For this table I ran SIESTA 5.4.2 with LDA on 11 crystals that contain magnesium and took their minimum direct gaps from the output. The structures themselves come from an earlier relaxation with PBE. Keep in mind that the mean atomic mass is not a computed result. It is fixed by the composition.

```
crystal	structure	minimum direct gap (eV)	mean atomic mass (u)
MgZnCd2O4	P3m1	0.335	47.31
MgSi2SnO7	C2	3.090	28.29
YMgScO4	Aem2	3.510	31.74
Sr3MgNb2O9	P-3m1	2.849	41.13
Mg2ScGa3O8	Cm	2.394	30.77
Mg3ZnO4	I4/mmm	3.344	25.29
Mg4ScNbO8	I-4	3.390	25.93
MgZn2SnO4	C2/m	1.289	42.22
MgNb2O6	P4_2/mnm	2.066	34.01
MgO	P6_3/mmc	3.182	20.15
MgZnO2	Amm2	2.708	30.42
```

I see a general trend: a larger minimum direct gap usually comes with a lower mean atomic mass. An exception I noticed is YMgScO4: its minimum direct gap of 3.510 eV is above the 3.090 eV of MgSi2SnO7, but its mean atomic mass, 31.74 u, is higher than the 28.29 u I get for MgSi2SnO7. The minimum direct gap ranges from 0.335 eV for MgZnCd2O4 up to 3.510 eV for YMgScO4.